Listed below are the density and mean nearest-neighbour distance of 7 crystals of four elements. The numbers come from calculations with r2SCAN as the method and the unnamed code as the code. No calculation enters the mean atomic mass, which follows from the composition given by each formula.

| crystal | mean atomic mass (u) | density (g/cm³) | mean nearest-neighbour distance (Å) |
|---|---|---|---|
| ZrTiSn2O6 (R3m) | 47 | 5.77 | 1.997 |
| ZrNb2WN4 (P3m1) | 65 | 9.92 | 2.181 |
| BaSrHf2O6 (Amm2) | 68 | 7.89 | 2.236 |
| HfSiSnC (P3m1) | 84 | 7.43 | 2.278 |
| Si2Ge4SnPb (Cm) | 84 | 5.52 | 2.471 |
| MnFe2Ni6Pd3 (Pmm2) | 70 | 9.50 | 2.560 |
| ZnCd2HgTe4 (Cm) | 125 | 6.20 | 2.745 |

The mean nearest-neighbour distance spans from 1.997 Å for ZrTiSn2O6 to 2.745 Å for ZnCd2HgTe4. Crystals with a higher mean atomic mass tend to have a larger mean nearest-neighbour distance as well. The tendency does not hold for HfSiSnC compared with MnFe2Ni6Pd3. With 84 u its mean atomic mass is higher than the 70 u of MnFe2Ni6Pd3, while its mean nearest-neighbour distance of 2.278 Å is smaller than 2.560 Å.